We calculated the maximum zone-centre phonon frequency without LO shift and bulk modulus of 8 crystals of space group C2/m. The method was MACE-MPA-0, and the program was MACE.

\begin{tabular}{lrr}
\hline
crystal & max. phonon at Γ, no LO shift (cm⁻¹) & bulk modulus (GPa) \\
\hline
Ca2TaBiO6 & 718 & 133.41 \\
ZrHf2SnO8 & 642 & 240.34 \\
Hf2Ta3O10 & 611 & 288.65 \\
Lu4ZrSe4O4 & 592 & 73.25 \\
Cr2GaAuO4 & 519 & 104.75 \\
TaAl6W & 369 & 161.69 \\
Zn2Al5 & 266 & 74.67 \\
VCrPt4 & 241 & 222.47 \\
\hline
\end{tabular}

Ca2TaBiO6 has the highest maximum zone-centre phonon frequency without LO shift in the table, 718 cm⁻¹. VCrPt4 has the lowest, 241 cm⁻¹. The bulk modulus does not follow the maximum zone-centre phonon frequency without LO shift in any clear way here. The mean maximum zone-centre phonon frequency without LO shift is 616 cm⁻¹ for the 5 crystals that contain oxygen, and 292 cm⁻¹ for the rest.